This table collects 18 crystals that contain germanium together with their density, formation energy and mean nearest-neighbour distance. The values come from calculations with LAK, run in VASP 6.6.1.

| crystal | structure | density (g/cm³) | formation energy (eV/atom) | mean nearest-neighbour distance (Å) |
|---|---|---|---|---|
| TiGeO4 | F-43m | 2.2 | -2.49 | 1.7653 |
| GeSnC4 | P3m1 | 5.6 | 1.18 | 1.8277 |
| MgGeN2 | R3m | 4.2 | -0.53 | 1.8932 |
| CoNiSiGe | Pmm2 | 7.4 | -0.02 | 2.3719 |
| CoGe | P2_13 | 8.8 | 0.17 | 2.3723 |
| Si3Ge4Sn2C | R3m | 4.6 | 0.31 | 2.3835 |
| Si5Ge3 | P3m1 | 3.4 | 0.05 | 2.4040 |
| SiGe3 | P3m1 | 4.4 | 0.05 | 2.4555 |
| NiPd2RuGe2 | P-4m2 | 9.4 | -0.27 | 2.4572 |
| SiGe3 | P-4m2 | 4.4 | 0.03 | 2.4573 |
| Si3Ge4Pb | Amm2 | 4.9 | 0.18 | 2.4716 |
| SiGe2Sn | R3m | 4.6 | 0.12 | 2.5001 |
| MoSiGe | F222 | 7.5 | -0.07 | 2.5957 |
| TiTaV2Ge2 | P4mm | 8.5 | -0.50 | 2.6061 |
| WMoSi2Ge2 | Cmmm | 9.2 | -0.07 | 2.6315 |
| GeSn | wurtzite | 5.2 | 0.05 | 2.7067 |
| GeSn | zinc blende | 5.2 | 0.03 | 2.7088 |
| ZrTiSiGe | Pmmm | 5.7 | -0.39 | 2.7300 |

The highest formation energy belongs to GeSnC4 (1.18 eV/atom), and the lowest to TiGeO4 (-2.49 eV/atom). For this set of crystals, there is no clear link between the mean nearest-neighbour distance and the formation energy. Averaged over the 3 crystals that contain titanium, the formation energy is -1.13 eV/atom. Over all the others, it is 0.08 eV/atom.